For 12 crystals of space group P3m1, the longitudinal speed of sound, elastic constant C11 and elastic constant C44 were calculated with PBEsol, using VASP, and are listed below.

```
crystal     longitudinal speed of sound (km/s)  C11 (GPa)  C44 (GPa)
LaEuO3                                    4.95      214.4         67
Ga2InN3                                   6.46      286.6         66
Ti3AlN4                                   8.31      287.5         60
Si2Ge                                     6.93      172.7         53
Al2InP3                                   6.35      140.3         35
GaIn2P3                                   5.10      124.0         32
CdSnPbSe3                                 3.56       91.7         30
Cd4Se3S                                   3.69       75.5         13
LiAlS2                                    5.66       86.2         12
MgCd3TeSe3                                3.58       66.8         12
MgCd2Te3                                  3.34       61.6         11
Mg2HgTe2Se                                3.35       63.8         11
```

Ordering the crystals by longitudinal speed of sound shows that the elastic constant C11 is generally higher where the longitudinal speed of sound is higher. Al2InP3 and LaEuO3 depart from this tendency. The longitudinal speed of sound of Al2InP3 is higher (6.35 km/s against 4.95 km/s), but its elastic constant C11 is lower (140.3 GPa against 214.4 GPa).

Ga2InN3 and Al2InP3 have nearly the same longitudinal speed of sound (6.46 km/s and 6.35 km/s) but clearly different elastic constants C11 (286.6 GPa and 140.3 GPa). In the table, the longitudinal speed of sound of Ti3AlN4 (8.31 km/s) is the highest, and that of MgCd2Te3 (3.34 km/s) the lowest.